This memo collects calculated elastic constant C33, mean nearest-neighbour distance and elastic constant C44 for 16 crystals that contain germanium. The calculations were run with PET-MAD-S 1.6 in UPET.

```
crystal,C33 (GPa),mean nearest-neighbour distance (Å),C44 (GPa)
Si4GeC5 (I-4),352.48,1.90,223.8
W2MoSi5Ge (I4mm),454.43,2.59,180.5
Li2WGeO6 (P4/m),449.49,1.97,89.5
Sc2AgGeN4 (P-6m2),292.24,2.04,69.6
Ge2PbSe3 (P-3m1),83.91,2.88,48.1
GeSn5C4 (R3m),215.21,2.22,44.3
Si2Ge3Sn (P3m1),136.94,2.43,32.6
SiGeSn2 (P-4m2),74.99,2.63,32.0
Cu3AgGe4P4S4 (R3m),147.48,2.24,31.7
NbSiGe2Sn2C2 (P3m1),191.67,2.16,31.7
Si3Ge4Pb (P3m1),129.05,2.45,29.1
CuGeAsSe (R3m),130.97,2.37,29.0
Ge8Sn4Te8Se3S (P3m1),25.53,2.80,28.7
Sc5GeTe4 (I4/m),154.91,2.78,24.9
Si3Ge5Pb2 (R3m),112.73,2.49,24.9
BaScGeF (P4/nmm),57.19,2.71,19.7
```

- In most cases, a larger mean nearest-neighbour distance goes together with a lower elastic constant C33.
- Compare W2MoSi5Ge and Cu3AgGe4P4S4: the mean nearest-neighbour distance is larger for W2MoSi5Ge (2.59 Å as opposed to 2.24 Å), yet the elastic constant C33 of W2MoSi5Ge is higher, at 454.43 GPa against 147.48 GPa.
- Sc5GeTe4 and Si3Ge4Pb likewise go against the tendency. With a mean nearest-neighbour distance of 2.78 Å, Sc5GeTe4 is above Si3Ge4Pb at 2.45 Å. Even so, the elastic constant C33 of Sc5GeTe4 is higher: 154.91 GPa against 129.05 GPa.
- Splitting the table by whether the crystals contain selenium gives 3 crystals with a mean elastic constant C33 of 80.14 GPa, and a mean of 212.99 GPa for the rest.
- The highest elastic constant C33 in the table belongs to W2MoSi5Ge (454.43 GPa), and the lowest belongs to Ge8Sn4Te8Se3S (25.53 GPa).

Whether all of these crystals can be made is not something these calculations can tell. Some of them are known only on paper.